This table gives calculated band gaps for 10 crystals that contain tellurium. The method is HSE06, and the program is PySCF. Before these calculations, all structures were relaxed with a different method, PBE. Mean atomic masses are given by the formula of each crystal and are not results of the calculations.

| crystal | band gap (eV) | mean atomic mass (u) |
|---|---|---|
| CdPbTeSe (R3m) | 0.46 | 131.5 |
| Pb4TeSeS2 (P2/m) | 0.57 | 137.4 |
| Pb4TeSeS2 (R3m) | 0.83 | 137.4 |
| InTlTe2 (I4/mcm) | 0.98 | 143.6 |
| HgTe (P3_221) | 1.15 | 164.1 |
| CdTe (zinc blende) | 1.18 | 120.0 |
| Zn2TeSe (P-4m2) | 1.58 | 84.3 |
| ZnTe (wurtzite) | 1.77 | 96.5 |
| TaCu3Te4 (P-43m) | 1.95 | 110.2 |
| SiGeTeS3 (P1) | 2.17 | 54.1 |

The mean atomic mass and the band gap tend to move in opposite directions: a higher mean atomic mass usually comes with a smaller band gap. HgTe and CdPbTeSe go against the tendency. With 164.1 u against 131.5 u, the mean atomic mass of HgTe is higher, while its band gap, 1.15 eV, is larger than that of CdPbTeSe, 0.46 eV. Averaged over the 3 crystals that contain lead, the band gap is 0.62 eV. For the remaining crystals it is 1.54 eV.

Calculations of this kind do not show whether all of these crystals can be made. Some of them exist only on paper.